### Computed values of minimum direct gap and minimum optical phonon frequency for crystals that contain magnesium

Calculations with PBEsol in Quantum ESPRESSO 7.5 gave the minimum direct gap and minimum optical phonon frequency of 9 crystals that contain magnesium, which are collected in this table. The mean atomic mass was taken from the formula and was not calculated.

\begin{tabular}{lrrr}
\hline
crystal & mean atomic mass (u) & minimum direct gap (eV) & min. optical phonon at Γ (cm⁻¹) \\
\hline
CsKMgTe2 (P-4m2) & 90.3 & 1.54 & 52.1 \\
MgCdTeSe (Pmm2) & 85.8 & 1.13 & 44.1 \\
MgZnCd2Se4 (P3m1) & 78.8 & 0.92 & 29.2 \\
MgCd3Se2S2 (P3m1) & 72.9 & 0.92 & 29.0 \\
MgZn2SeS2 (Imm2) & 49.7 & 1.97 & 71.2 \\
MgBe2As2 (P-3m1) & 38.4 & 2.42 & 96.9 \\
MgS (NiAs type) & 28.2 & 3.51 & 173.6 \\
MgTiO3 (P4mm) & 24.0 & 3.19 & 86.7 \\
MgSiN2 (R3m) & 20.1 & 1.57 & 198.3 \\
\hline
\end{tabular}

Of the crystals in the table, MgSiN2 had the highest minimum optical phonon frequency, at 198.3 cm⁻¹, and MgCd3Se2S2 the lowest, at 29.0 cm⁻¹. In most cases, a higher minimum optical phonon frequency went with a larger minimum direct gap. The tendency did not hold for MgSiN2 and MgTiO3. MgSiN2 had a minimum optical phonon frequency of 198.3 cm⁻¹ and a minimum direct gap of 1.57 eV, while MgTiO3 had 86.7 cm⁻¹ and 3.19 eV, so the higher minimum optical phonon frequency came with the smaller minimum direct gap.